Bulk modulus, longitudinal speed of sound, maximum zone-centre phonon frequency without LO shift and formation energy of crystals of space group P1

Here are 9 crystals of space group P1. The bulk modulus, longitudinal speed of sound, maximum zone-centre phonon frequency without LO shift and formation energy in each row come from MACE-MPA-0 calculations run in MACE 0.3.16.

| crystal | bulk modulus (GPa) | longitudinal speed of sound (km/s) | max. phonon at Γ, no LO shift (cm⁻¹) | formation energy (eV/atom) |
|---|---|---|---|---|
| SiGe3Sn4N8 | 38.16 | 3.553 | 677 | -0.090 |
| HfW3Se8 | 74.59 | 3.687 | 228 | -0.299 |
| Si3GeP4SeO | 44.83 | 5.144 | 807 | -0.464 |
| HfV3Se8 | 50.92 | 3.564 | 217 | -0.641 |
| Mg4SiGe3N8 | 132.94 | 7.552 | 780 | -0.716 |
| Li2Ga2SiGe3O12 | 99.18 | 5.885 | 961 | -2.113 |
| KNa7B4O10 | 45.88 | 5.503 | 1301 | -2.201 |
| Li2Sc2SiGe3O12 | 101.40 | 6.589 | 929 | -2.564 |
| ZrHf3O8 | 202.60 | 6.060 | 694 | -3.656 |

Crystals with a higher formation energy mostly have a lower longitudinal speed of sound. Compare Mg4SiGe3N8 and KNa7B4O10. The formation energy of Mg4SiGe3N8 is higher, -0.716 eV/atom against -2.201 eV/atom, but its longitudinal speed of sound is higher: 7.552 km/s against 5.503 km/s. Of the crystals here, 5 contain oxygen. The formation energy averages -2.200 eV/atom among them and -0.436 eV/atom among the rest.